The values in this table are calculated band gap, electron affinity and ionisation energy for 7 films that contain magnesium, obtained with PBE as implemented in SIESTA. All calculations use crystal structures relaxed previously with PBEsol.

```
crystal,crystal structure,film,band gap (eV),electron affinity (eV),ionisation energy (eV)
Mg2SiSnN4(100),I-4,4.7 Å,0.903,3.34,4.24
Mg2ZnCdO4(110),P4mm,4.4 Å,1.618,3.25,4.87
MgSiN2(100),Pna2_1,13.2 Å,2.313,2.29,4.60
MgTa2O6(001),P4_2/mnm,13.8 Å,2.671,4.61,7.28
MgTe(10-10),wurtzite,7.9 Å,2.685,3.19,5.87
CaMgO2(10-10),R-3m,3.7 Å,2.809,1.17,3.98
NaMgF3(100),Pnma,5.5 Å,5.966,1.57,7.54
```

The largest band gap in the table belongs to NaMgF3(100), at 5.966 eV, and the smallest to Mg2SiSnN4(100), at 0.903 eV. Across the table, the band gap tends to be smaller in crystals whose electron affinity is larger. The tendency does not hold for MgTa2O6(001) and Mg2ZnCdO4(110). Although the electron affinity of MgTa2O6(001), 4.61 eV, is larger than that of Mg2ZnCdO4(110), 3.25 eV, its band gap of 2.671 eV is larger than the 1.618 eV of Mg2ZnCdO4(110).